# Calculated values of effective electron mass and minimum direct gap for crystals that contain mercury

For 15 crystals that contain mercury, the effective electron mass and minimum direct gap were calculated with r2SCAN using GPAW 26.7.0. The results are given in the table below. Prior to these calculations, the structures were relaxed with PBEsol. Unlike the other columns, the mean atomic mass was derived from the chemical formula rather than from the calculations.

```json
[
  {"crystal": "MgHg2Te3 (P3m1)", "electron mass (mₑ)": 0.04, "minimum direct gap (eV)": 0.36, "mean atomic mass (u)": 135},
  {"crystal": "Cd3HgTe2Se2 (Pm)", "electron mass (mₑ)": 0.06, "minimum direct gap (eV)": 0.39, "mean atomic mass (u)": 119},
  {"crystal": "Zn2CdHgSe4 (P3m1)", "electron mass (mₑ)": 0.08, "minimum direct gap (eV)": 0.68, "mean atomic mass (u)": 95},
  {"crystal": "NaLiHgTe2 (P-4m2)", "electron mass (mₑ)": 0.12, "minimum direct gap (eV)": 0.81, "mean atomic mass (u)": 97},
  {"crystal": "Ga2HgTe4 (I-4)", "electron mass (mₑ)": 0.28, "minimum direct gap (eV)": 1.23, "mean atomic mass (u)": 121},
  {"crystal": "Rb4HgP2 (R-3m)", "electron mass (mₑ)": 0.31, "minimum direct gap (eV)": 1.28, "mean atomic mass (u)": 86},
  {"crystal": "Na2HgSiTeSe3 (Cm)", "electron mass (mₑ)": 0.18, "minimum direct gap (eV)": 1.41, "mean atomic mass (u)": 80},
  {"crystal": "K4HgP2 (R-3m)", "electron mass (mₑ)": 0.31, "minimum direct gap (eV)": 1.44, "mean atomic mass (u)": 60},
  {"crystal": "Cs4HgP2 (R-3m)", "electron mass (mₑ)": 0.33, "minimum direct gap (eV)": 1.46, "mean atomic mass (u)": 113},
  {"crystal": "Li2HgSiTeSe3 (Cm)", "electron mass (mₑ)": 0.18, "minimum direct gap (eV)": 1.51, "mean atomic mass (u)": 76},
  {"crystal": "Al2HgTe4 (I-4)", "electron mass (mₑ)": 0.28, "minimum direct gap (eV)": 1.66, "mean atomic mass (u)": 109},
  {"crystal": "Cs2HgTe2 (Pbam)", "electron mass (mₑ)": 0.43, "minimum direct gap (eV)": 2.17, "mean atomic mass (u)": 144},
  {"crystal": "Ga2HgS4 (I-4)", "electron mass (mₑ)": 0.21, "minimum direct gap (eV)": 2.19, "mean atomic mass (u)": 67},
  {"crystal": "Cs2HgSe2 (Pbam)", "electron mass (mₑ)": 0.48, "minimum direct gap (eV)": 2.33, "mean atomic mass (u)": 125},
  {"crystal": "Cs2HgS2 (Pbam)", "electron mass (mₑ)": 0.64, "minimum direct gap (eV)": 2.71, "mean atomic mass (u)": 106}
]
```

The largest minimum direct gap in the set belonged to Cs2HgS2, at 2.71 eV, while MgHg2Te3 had the smallest minimum direct gap, at 0.36 eV. When the crystals were compared pairwise, the one with the larger effective electron mass usually also had the larger minimum direct gap. The trend was broken by Rb4HgP2 and Li2HgSiTeSe3: although the effective electron mass was larger for Rb4HgP2 (0.31 mₑ) than for Li2HgSiTeSe3 (0.18 mₑ), the minimum direct gap of Rb4HgP2 was smaller, at 1.28 eV against 1.51 eV. Another exception concerned Cs4HgP2 and Ga2HgS4. The effective electron mass of Cs4HgP2, 0.33 mₑ, was larger than the 0.21 mₑ of Ga2HgS4, whereas its minimum direct gap, 1.46 eV, was smaller than the 2.19 eV found for Ga2HgS4. The minimum direct gap showed no steady trend down the group, as the series K4HgP2 1.44 eV, Rb4HgP2 1.28 eV, Cs4HgP2 1.46 eV illustrates.